# Calculated minimum direct gaps of crystals of three elements

The table lists the minimum direct gaps of 12 crystals of three elements, calculated with rSCAN in Quantum ESPRESSO. The crystal structures were relaxed beforehand with r2SCAN. The column for mean atomic mass is taken from the formula of each crystal rather than calculated.

| crystal | mean atomic mass (u) | minimum direct gap (eV) |
|---|---|---|
| Cs2PtF6 (P-3m1) | 63.88 | 3.187 |
| BaZrN2 (P4/nmm) | 64.14 | 1.463 |
| CaTiO3 (Imma) | 27.19 | 2.811 |
| Na3ClO (Pm-3m) | 24.08 | 2.669 |
| K3LiO2 (Pn-3m) | 26.04 | 1.969 |
| KIO3 (R3m) | 42.80 | 2.912 |
| YNbO4 (Cmmm) | 40.97 | 2.877 |
| ScTaO4 (Cmmm) | 48.32 | 2.769 |
| Cs2PtC2 (P-3m1) | 96.98 | 1.383 |
| CsNbO3 (cubic perovskite) | 54.76 | 1.708 |
| RbAgCl2 (P-3m1) | 66.06 | 3.083 |
| LiZnP (half-Heusler) | 34.43 | 2.064 |

Knowing the minimum direct gap of a crystal in this table says little about its mean atomic mass.